The values in the table are computed ones: the work function and density of states near the Fermi level of 10 sheets that contain tungsten, from rev-vdW-DF2 runs in VASP.

```json
[
  {"crystal": "TaWS4", "form": "2 layers", "work function (eV)": 6.1, "DOS within 0.2 eV of the Fermi level (states/eV per atom)": 0.460},
  {"crystal": "VWS4", "form": "2 layers", "work function (eV)": 6.1, "DOS within 0.2 eV of the Fermi level (states/eV per atom)": 0.529},
  {"crystal": "VWMoS6", "form": "single layer", "work function (eV)": 6.0, "DOS within 0.2 eV of the Fermi level (states/eV per atom)": 0.448},
  {"crystal": "TaWMo2S8", "form": "single layer", "work function (eV)": 5.9, "DOS within 0.2 eV of the Fermi level (states/eV per atom)": 0.299},
  {"crystal": "NbW3Se4S4", "form": "2 layers", "work function (eV)": 5.8, "DOS within 0.2 eV of the Fermi level (states/eV per atom)": 0.393},
  {"crystal": "NbWSe4", "form": "2 layers", "work function (eV)": 5.6, "DOS within 0.2 eV of the Fermi level (states/eV per atom)": 0.561},
  {"crystal": "NbWTe4", "form": "2 layers", "work function (eV)": 5.2, "DOS within 0.2 eV of the Fermi level (states/eV per atom)": 0.592},
  {"crystal": "Ti2W2Te7S", "form": "single layer", "work function (eV)": 5.0, "DOS within 0.2 eV of the Fermi level (states/eV per atom)": 0.608},
  {"crystal": "W2Sn2Te7S", "form": "single layer", "work function (eV)": 4.9, "DOS within 0.2 eV of the Fermi level (states/eV per atom)": 0.460},
  {"crystal": "WMoTe4", "form": "2 layers", "work function (eV)": 4.7, "DOS within 0.2 eV of the Fermi level (states/eV per atom)": 0.205}
]
```

Ti2W2Te7S has the highest density of states near the Fermi level in the table, at 0.608 states/eV per atom, and WMoTe4 has the lowest density of states near the Fermi level, at 0.205 states/eV per atom. The density of states near the Fermi level does not follow the work function in any clear way across these crystals. If we split the table into the 3 crystals that contain molybdenum and the rest, the mean density of states near the Fermi level comes out at 0.317 states/eV per atom and 0.515 states/eV per atom respectively.